## Results for crystals of space group R3m: formation energy, minimum optical phonon frequency, maximum zone-centre phonon frequency without LO shift and volume per atom

This table collects 11 crystals of space group R3m. Their formation energy, minimum optical phonon frequency, maximum zone-centre phonon frequency without LO shift and volume per atom were calculated with the unnamed code at the PBEsol level.

| crystal | formation energy (eV/atom) | min. optical phonon at Γ (cm⁻¹) | max. phonon at Γ, no LO shift (cm⁻¹) | volume per atom (Å³) |
|---|---|---|---|---|
| NbVCS | -0.82 | 204.83 | 676 | 12.4 |
| GaIn4As5 | -0.20 | 31.40 | 246 | 27.1 |
| AlIn4Sb2P3 | -0.14 | 28.33 | 415 | 27.8 |
| Al2Ga2InSb5 | -0.09 | 27.23 | 318 | 30.0 |
| ZnPb3Te2Se2 | -0.37 | 11.64 | 145 | 28.2 |
| Ti7TaC4 | -0.71 | 161.41 | 740 | 13.1 |
| Si2Sn3 | 0.12 | 29.86 | 438 | 28.4 |
| CdSnPb2Se4 | -0.49 | 44.21 | 157 | 26.3 |
| Al3B2AsP4 | -0.17 | 58.23 | 707 | 17.2 |
| Ga4InAs5 | -0.27 | 36.47 | 269 | 23.7 |
| WGeC2 | 0.61 | 89.75 | 662 | 12.4 |

If you sort by maximum zone-centre phonon frequency without LO shift, Ti7TaC4 comes out on top with 740 cm⁻¹, while ZnPb3Te2Se2 sits at the bottom with 145 cm⁻¹. As a rule of thumb for this set, the higher the minimum optical phonon frequency, the higher the maximum zone-centre phonon frequency without LO shift, with some exceptions.

One exception is CdSnPb2Se4. Its minimum optical phonon frequency is higher than that of AlIn4Sb2P3 (44.21 cm⁻¹ against 28.33 cm⁻¹), yet its maximum zone-centre phonon frequency without LO shift is lower (157 cm⁻¹ against 415 cm⁻¹). Of the crystals in the table, 3 contain carbon. Their mean maximum zone-centre phonon frequency without LO shift is 693 cm⁻¹, while the rest average 337 cm⁻¹.